# Crystals of three elements compared by shear modulus, mean nearest-neighbour distance and longitudinal speed of sound

Each row gives the calculated shear modulus, mean nearest-neighbour distance and longitudinal speed of sound of one of 12 crystals of three elements (revPBE, SIESTA 5.4.2).

| crystal | shear modulus (GPa) | mean nearest-neighbour distance (Å) | longitudinal speed of sound (km/s) |
|---|---|---|---|
| YSc2N3 (P-3m1) | 132 | 2.323 | 8.5 |
| YIn2N3 (P-3m1) | 82 | 2.407 | 5.9 |
| Co2NiS4 (C2/m) | 44 | 2.271 | 5.6 |
| CsHg4As3 (P4/mmm) | 8 | 2.927 | 2.0 |
| SnSiO4 (F-43m) | 15 | 1.690 | 6.8 |
| Al3As2P (P3m1) | 43 | 2.447 | 6.4 |
| ScGaO3 (R32) | 75 | 2.031 | 7.5 |
| CdPbTe2 (R-3m) | 18 | 3.166 | 2.9 |
| Al2NiCu (P4/mmm) | 60 | 2.533 | 6.2 |
| CaAg2O2 (C2/c) | 12 | 2.152 | 3.3 |
| Pb2SeS (P3m1) | 19 | 3.003 | 2.7 |
| AlMoN2 (P-3m1) | 197 | 2.078 | 9.0 |

The longitudinal speed of sound is highest for AlMoN2, at 9.0 km/s, and lowest for CsHg4As3, at 2.0 km/s. Where the longitudinal speed of sound is higher, the shear modulus tends to be higher too. Compare SnSiO4 and Co2NiS4: the longitudinal speed of sound is 6.8 km/s against 5.6 km/s, so higher for SnSiO4, but the shear modulus of SnSiO4, 15 GPa, is lower than the 44 GPa of Co2NiS4. A further exception concerns Al3As2P and YIn2N3. Although the longitudinal speed of sound of Al3As2P is higher (6.4 km/s against 5.9 km/s), its shear modulus is lower (43 GPa against 82 GPa).